## Ionisation energy, band gap and electron affinity of films with (110) faces

Here you will find 8 films with (110) faces, each with its ionisation energy, band gap and electron affinity as calculated in GPAW 26.7.0 at the LDA level. Before these calculations, all structures had been relaxed with r2SCAN.

```
crystal       crystal structure             film  ionisation energy (eV)  band gap (eV)  electron affinity (eV)
SnC(110)            zinc blende  7.2 Å, H-capped                     4.7            2.1                   2.618
SrCaTe2(110)             P4/mmm           19.4 Å                     4.7            1.7                   3.088
ZnSe(110)           zinc blende           12.0 Å                     5.9            1.5                   4.316
CuI(110)            zinc blende           19.0 Å                     4.9            1.3                   3.625
InCuSe2(110)              I-42d            8.1 Å                     5.3            0.6                   4.666
HgSe(110)           zinc blende           13.0 Å                     5.5            0.3                   5.245
InSb(110)           zinc blende            7.0 Å                     4.7            0.3                   4.449
MgScGa(110)        half-Heusler            9.0 Å                     4.0            0.2                   3.887
```

The band gap mostly falls as the electron affinity rises. It does not hold for InCuSe2(110) and MgScGa(110). Here the crystal with the larger electron affinity, InCuSe2(110) (4.666 eV against 3.887 eV), is also the one whose band gap is larger (0.6 eV against 0.2 eV).